## Bulk modulus and lattice parameter b of crystals of space group Imm2 that contain sulfur

Here we turn to 6 crystals of space group Imm2 that contain sulfur, whose bulk modulus and lattice parameter b were calculated with r2SCAN. All calculations were made in the unnamed plane-wave code, and the table below sets out the results.

| crystal | bulk modulus (GPa) | b (Å) |
|---|---|---|
| Zn3SeS2 | 73.80 | 11.6291 |
| ZnHg2S3 | 64.44 | 12.1682 |
| Mg3SeS2 | 56.22 | 12.2169 |
| ZnHg2TeS2 | 55.51 | 12.5001 |
| Cd3SeS2 | 57.35 | 12.6533 |
| Hg3SeS2 | 55.49 | 12.7637 |

Crystals with a higher bulk modulus tend to have a smaller lattice parameter b, though the rule is not without exceptions. The tendency does not hold for Cd3SeS2 and Mg3SeS2. Here the crystal with the higher bulk modulus, Cd3SeS2 (57.35 GPa against 56.22 GPa), has the larger lattice parameter b: 12.6533 Å against 12.2169 Å.

The 3 crystals that contain zinc have a mean bulk modulus of 64.58 GPa, the others one of 56.35 GPa. Of all the crystals in the table, Zn3SeS2 has the highest bulk modulus, 73.80 GPa, and Hg3SeS2 the lowest, 55.49 GPa. Along the series Zn3SeS2 73.80 GPa, Cd3SeS2 57.35 GPa, Hg3SeS2 55.49 GPa, in which a single element moves down its group, the bulk modulus goes down with every step.